**Calculated shear modulus and transverse speed of sound for crystals that contain aluminium**

Using SevenNet 0.13.0 with SevenNet-0, shear modulus and transverse speed of sound were calculated for 8 crystals that contain aluminium. The table gives the results.

```
crystal,shear modulus (GPa),transverse speed of sound (km/s)
AlN (rock salt),150.2,6.085
Al2GaN3 (P3m1),96.8,4.818
Sc2AlGa2N5 (R3m),93.9,4.181
Al2GaInO6 (R32),74.7,3.704
Al5Co3Ru2 (P-6m2),42.3,2.644
AlRhRu (Pmmm),35.1,2.172
TaAl12 (Im-3),24.6,2.540
AlGa3Te2Se2S2 (P1),12.3,1.728
```

Of all entries, AlN has the highest transverse speed of sound (6.085 km/s) and AlGa3Te2Se2S2 the lowest (1.728 km/s). Broadly, where the shear modulus is higher, the transverse speed of sound is higher too. Not every pair fits. AlRhRu has 35.1 GPa for the shear modulus and TaAl12 has 24.6 GPa, but the transverse speed of sound of AlRhRu (2.172 km/s) is lower than that of TaAl12 (2.540 km/s). The 3 crystals that contain nitrogen have a mean transverse speed of sound of 5.028 km/s. The others average 2.558 km/s.